### Crystals that contain tin, calculated density, mean nearest-neighbour distance and formation energy

For 13 crystals that contain tin, the density, mean nearest-neighbour distance and formation energy given below were calculated with PBEsol, using the unnamed code. The mean atomic mass given in the table derives from the formula alone.

| crystal | density (g/cm³) | mean nearest-neighbour distance (Å) | formation energy (eV/atom) | mean atomic mass (u) |
|---|---|---|---|---|
| Si2SnC (P31m) | 4.51 | 2.006 | 0.32 | 46.72 |
| Si3SnC2 (Cmc2_1) | 4.54 | 2.011 | 0.30 | 37.83 |
| LiOsSn2O6 (Fm-3m) | 7.52 | 2.061 | -1.21 | 53.06 |
| SiSn (C2/c) | 5.06 | 2.481 | 0.15 | 73.40 |
| Ni2CuSn (Heusler) | 9.71 | 2.553 | -0.17 | 74.91 |
| Sn4Te2SeS5 (Cm) | 5.18 | 2.644 | -0.33 | 80.78 |
| Mn5CoSn6 (Immm) | 8.20 | 2.645 | -0.05 | 87.16 |
| Si4Ge3Sn (Pm-3m) | 5.02 | 2.648 | 0.32 | 56.12 |
| GeSnS2 (P4/mmm) | 4.94 | 2.778 | -0.33 | 63.86 |
| KLaSn2Se6 (P4/mmm) | 5.16 | 2.841 | -0.78 | 88.93 |
| Ge2Sn (P6/mmm) | 6.96 | 2.896 | 0.19 | 87.99 |
| In2Sn (antifluorite) | 6.43 | 3.079 | 0.06 | 116.12 |
| Cs2SnI6 (Fm-3m) | 4.94 | 3.141 | -1.14 | 127.33 |

The mean nearest-neighbour distance ranges from 2.006 Å for Si2SnC to 3.141 Å for Cs2SnI6. The table shows a tendency for the mean nearest-neighbour distance to rise with the mean atomic mass.

Ni2CuSn departs from this tendency: its mean atomic mass is higher than that of Si4Ge3Sn (74.91 u against 56.12 u), yet its mean nearest-neighbour distance is smaller (2.553 Å against 2.648 Å). Sn4Te2SeS5 and GeSnS2 also run counter to the tendency. Although Sn4Te2SeS5 has the higher mean atomic mass, at 80.78 u compared with 63.86 u, its mean nearest-neighbour distance of 2.644 Å is smaller than the 2.778 Å of GeSnS2.